### Computed mean nearest-neighbour distance, density and formation energy for crystals that contain germanium

This table covers 12 crystals that contain germanium. It shows the mean nearest-neighbour distance, density and formation energy of each. The values were computed with MACE-MPA-0+D3(BJ), using MACE 0.3.16.

| crystal | mean nearest-neighbour distance (Å) | density (g/cm³) | formation energy (eV/atom) |
|---|---|---|---|
| Ge3As2P (C2/m) | 2.4035 | 5.0 | −0.0245 |
| Ge3N4 (I-43d) | 1.8619 | 5.6 | −0.1461 |
| SiGe3Sn2N8 (C2) | 1.8450 | 5.7 | −0.2314 |
| SiGeS4 (Pccm) | 2.1943 | 2.6 | −0.5560 |
| MgAg2GeS4 (Ama2) | 2.3214 | 4.2 | −0.5859 |
| MgAg2GeS4 (Aem2) | 2.3232 | 4.2 | −0.5875 |
| SiGeN2O (P2_1) | 1.7016 | 3.7 | −1.2477 |
| LaYGeI2 (R3m) | 3.0615 | 5.4 | −1.4741 |
| GeO2 (P6_222) | 1.7455 | 3.5 | −1.7476 |
| SiGeO4 (F-43m) | 1.6323 | 2.4 | −2.3125 |
| TiGeO4 (P312) | 1.7629 | 2.5 | −2.4086 |
| ZrSi3Ge2O12 (P1) | 1.6755 | 3.5 | −2.6284 |

Crystals with a higher density mostly have a higher formation energy as well. This is a tendency, not a strict rule. Compare LaYGeI2 with SiGeS4. The density is higher for LaYGeI2, at 5.4 g/cm³ against 2.6 g/cm³. The formation energy of LaYGeI2, −1.4741 eV/atom, is nevertheless lower than that of SiGeS4, −0.5560 eV/atom.

Of all crystals here, Ge3As2P has the highest formation energy. Its value is −0.0245 eV/atom. The lowest formation energy is that of ZrSi3Ge2O12, at −2.6284 eV/atom. The 5 crystals that contain oxygen have a mean formation energy of −2.0690 eV/atom. The remaining crystals average −0.5151 eV/atom.